# Films that contain fluorine: surface energy and mean nearest-neighbour distance

The table below lists the surface energy and mean nearest-neighbour distance of 7 films that contain fluorine, calculated with PET-MAD-S 1.6 in UPET.

| crystal | crystal structure | film | surface energy (J/m²) | mean nearest-neighbour distance (Å) |
|---|---|---|---|---|
| CaF2(111) | fluorite | 15.7 Å | 0.502 | 2.34 |
| Li2SnF6(10-10) | P-31m | 17.5 Å | 0.378 | 1.96 |
| LiAgF4(001) | P2_1/c | 4.0 Å | 0.309 | 1.88 |
| Cs2SnF6(11-20) | P-3m1 | 9.4 Å | 0.357 | 2.19 |
| BaIF(100) | P4/nmm | 11.5 Å | 0.392 | 2.90 |
| BaCdAsF(100) | P4/nmm | 10.9 Å | 0.692 | 2.63 |
| BaSrF4(100) | P4/nmm | 8.4 Å | 0.557 | 2.49 |

BaCdAsF(100) has the highest surface energy, 0.692 J/m², and LiAgF4(001) the lowest, 0.309 J/m². Crystals with a higher surface energy mostly have a larger mean nearest-neighbour distance as well. BaIF(100) and BaSrF4(100) break the rule: BaSrF4(100) has a higher surface energy (0.557 J/m² against 0.392 J/m²) and still a smaller mean nearest-neighbour distance (2.49 Å against 2.90 Å). Take the 3 crystals that contain barium. Their mean surface energy is 0.547 J/m², against 0.387 J/m² for the others.